The table below lists the ionisation energy, electron affinity and band gap of 11 films with (100) faces, all calculated with PBE+D3(BJ) in VASP. All structures come from an earlier relaxation with PBEsol.

```
crystal	crystal structure	film	ionisation energy (eV)	electron affinity (eV)	band gap (eV)
BeO(100)	P4_2/mnm	11.5 Å	6.9	1.09	5.8
MgZnGe3O8(100)	–	10 Å, Zn at the surface	6.8	3.64	3.1
MgGe3SnO8(100)	–	10 Å, Sn at the surface	6.1	2.67	3.4
Al2BSbAs2(100)	Imm2	7.8 Å	5.2	4.51	0.7
Ga2In3SbAs4(100)	Imm2	8.5 Å	4.7	3.94	0.8
Mg2Ge3O8(100)	–	10 Å, Mg at the surface	5.5	2.30	3.2
ZnHg2Te2Se(100)	Imm2	4.4 Å	5.1	3.80	1.3
SrCdSbF(100)	P4/nmm	4.4 Å	3.6	3.21	0.4
InAgSe2(100)	P4/nmm	7.9 Å	4.6	4.48	0.2
KC(100)	Immm	7.0 Å	3.8	1.05	2.8
NaZnP(100)	P4/nmm	8.0 Å	3.6	2.89	0.7
```

On the whole, band gap goes up with ionisation energy: where the ionisation energy is higher, the band gap tends to be larger too. Al2BSbAs2(100) and KC(100) go against this. Al2BSbAs2(100) has the higher ionisation energy of the two (5.2 eV against 3.8 eV), yet its band gap is smaller: 0.7 eV against 2.8 eV. A further exception: InAgSe2(100) has a higher ionisation energy than NaZnP(100) (4.6 eV and 3.6 eV), and still its band gap of 0.2 eV is smaller than the 0.7 eV of NaZnP(100). With ionisation energy values of 6.9 eV and 6.8 eV, BeO(100) and MgZnGe3O8(100) are almost level. Their band gap is not, at 5.8 eV for BeO(100) and 3.1 eV for MgZnGe3O8(100).